**Nitrogen vacancies in crystals that contain nitrogen: calculated defect formation energy and maximum shift of a host atom**

For 12 nitrogen vacancies in crystals that contain nitrogen I calculated the defect formation energy and maximum shift of a host atom with PET-OMat-S, running the calculations in UPET. The results are in the table that follows.

```
crystal     crystal structure                                               defect  defect formation energy (eV)  max. shift of a host atom (Å)
Al5GaAs2N4               P3m1            N vacancy (site 3 of 4), cell of 35 atoms                         2.343                          0.696
Sc6InN7                  R-3m            N vacancy (site 3 of 4), cell of 41 atoms                         3.479                          0.102
HfIN                        –                   N vacancy, sheet, cell of 23 atoms                         3.421                          0.099
ZrHfCN                 P4/mmm                          N vacancy, cell of 31 atoms                         3.647                          0.078
GaAlN2                  P-4m2                          N vacancy, cell of 31 atoms                         3.473                          0.075
Sc3TiN4                 Pm-3m           N vacancy (next to 6 Sc), cell of 31 atoms                         3.687                          0.066
WMoN2                    P3m1            N vacancy (site 4 of 4), cell of 31 atoms                         1.383                          0.061
AlGa5N6                    Cm            N vacancy (site 2 of 6), cell of 35 atoms                         2.847                          0.056
Sc2GaInN4                R-3m  N vacancy (next to 3 Ga and 3 Sc), cell of 31 atoms                         2.910                          0.053
AlN                         –                   N vacancy, sheet, cell of 31 atoms                         3.938                          0.053
Ta4CN                   P-3m1                          N vacancy, cell of 23 atoms                         2.511                          0.026
Ta6CN2                   P312            N vacancy (site 1 of 2), cell of 26 atoms                         3.557                          0.014
```

The defect formation energy and the maximum shift of a host atom do not appear to be related in any clear way here. The highest defect formation energy in the table belongs to the N vacancy in AlN, at 3.938 eV, and the lowest to the N vacancy in WMoN2, at 1.383 eV. I treat the defects as neutral and give their energies for exchange of atoms with the pure elements.